## Crystals of space group Pa-3: computed band gap, minimum optical phonon frequency and lattice parameter a

Below you will find band gap, minimum optical phonon frequency and lattice parameter a of 9 crystals of space group Pa-3. The numbers come from r2SCAN calculations run in VASP.

```
crystal,band gap (eV),min. optical phonon at Γ (cm⁻¹),a (Å)
SiO2,5.35,345.89,4.444
MgO2,4.58,227.98,4.826
GeO2,1.84,198.37,4.701
SnO2,1.57,109.76,5.098
FeS2,0.99,218.82,5.403
OsS2,0.22,140.99,5.644
PdSb2,0.00,66.73,6.523
GaSb2,0.00,34.84,6.826
HgO2,0.00,39.94,5.504
```

Sorting by minimum optical phonon frequency mostly sorts by band gap as well: crystals with a higher minimum optical phonon frequency generally show a larger band gap. FeS2 and GeO2 are a case where it does not hold. FeS2 has 218.82 cm⁻¹ for minimum optical phonon frequency and GeO2 has 198.37 cm⁻¹, yet the band gap of FeS2 is smaller, at 0.99 eV against 1.84 eV. The highest minimum optical phonon frequency in the table belongs to SiO2, at 345.89 cm⁻¹, and the lowest to GaSb2, at 34.84 cm⁻¹.